## Table of gap between filled and empty levels and maximum atomic spin moment for antimony-doped crystals

This section reports calculated values of the gap between filled and empty levels and maximum atomic spin moment for 7 antimony-doped crystals. All calculations were carried out in VASP at the r2SCAN level.

```
crystal    crystal structure                             defect  gap between filled and empty levels (eV)  max. spin moment of an atom (μB)
Ga2HgSe4                 I-4         Sb-doped, cell of 35 atoms                                       0.6                               0.3
Sr4SnO6                 R-3c         Sb-doped, cell of 44 atoms                                       0.1                               0.2
ZnAlGaO4                Imma         Sb-doped, cell of 28 atoms                                       0.2                               0.3
Sc2GeTe4                   –  Sb-doped, sheet, cell of 28 atoms                                       0.0                               0.2
CsCdBr3             P6_3/mmc         Sb-doped, cell of 30 atoms                                       0.0                               0.4
Ba2YInTe5             Cmc2_1         Sb-doped, cell of 36 atoms                                       0.4                               0.3
K2Te            antifluorite         Sb-doped, cell of 24 atoms                                       0.0                               0.3
```

Within this set, the gap between filled and empty levels shows no evident dependence on the maximum atomic spin moment.